The table below lists the effective hole mass and band gap of 8 crystals that contain scandium, calculated with PBE in CP2K 2026.2. The crystal structures had been relaxed with PBEsol beforehand. The mean atomic mass was not a result of the calculations. It followed from the chemical formula.

```
crystal	structure	hole mass (mₑ)	mean atomic mass (u)	band gap (eV)
ScAl5N6	P3m1	1.4	21.99	3.1
Sc3AlO6	Cm	2.4	25.78	3.7
Sc2AlN3	C2/m	0.4	26.49	0.4
LuScAl2O6	I-42m	1.1	36.99	3.1
ScAl2BiO6	R3	1.5	40.39	2.8
ScInN2	Pm	0.6	46.95	1.5
LaSc2BiO6	R3	7.2	53.38	3.0
ScBi3O6	P3m1	0.6	76.79	1.5
```

In most cases, the crystals with the larger effective hole mass also showed the larger band gap. Against the tendency, ScAl2BiO6 shows a larger effective hole mass than LuScAl2O6 (1.5 mₑ vs. 1.1 mₑ), while its band gap is smaller (2.8 eV vs. 3.1 eV). The mean band gap was 2.8 eV among the 5 crystals that contain oxygen and 1.7 eV among the rest. Of all entries, Sc3AlO6 had the largest band gap (3.7 eV) and Sc2AlN3 the smallest (0.4 eV).